For 13 crystals that contain germanium I calculated the volume per atom and density with r2SCAN in the unnamed code. The results are in the table that follows. Mean atomic masses are taken from the formulas, not from the calculations.

```
crystal,mean atomic mass (u),volume per atom (Å³),density (g/cm³)
Si3Ge4Sn (Amm2),62,23.041,4.446
GeC (Cm),42,12.026,5.844
ZrGeO4 (P4/mmm),38,10.094,6.247
ZrTiGe2 (R-3m),71,18.864,6.258
CdGeSe2 (P4/mmm),86,22.593,6.302
GeSn4Te5 (R-3m),119,31.129,6.324
MgCo6Si5Ge (P-6m2),45,11.810,6.391
GeSnBi2Sb2Te8 (P2),134,34.745,6.396
Zr2Ge2SeO (P4mm),70,17.161,6.817
HfSiGe2O8 (Cmm2),40,9.725,6.828
VMoGe4 (Cmmm),73,14.786,8.187
Zr4Co7Ge6 (Im-3m),71,14.095,8.407
NiIrSiGe (Pmm2),88,13.188,11.069
```

Of all entries, GeSnBi2Sb2Te8 shows the largest volume per atom (34.745 Å³), while HfSiGe2O8 shows the smallest volume per atom (9.725 Å³). Sorting the table by volume per atom puts most crystals in a similar order by mean atomic mass, so a larger volume per atom usually means a higher mean atomic mass.

An example against the trend: Si3Ge4Sn has a larger volume per atom than NiIrSiGe, 23.041 Å³ compared with 13.188 Å³, and still a lower mean atomic mass, 62 u compared with 88 u. I split the table into the 3 crystals that contain tin and the remainder. The mean volume per atom is 29.638 Å³ in the first group and 14.434 Å³ in the second.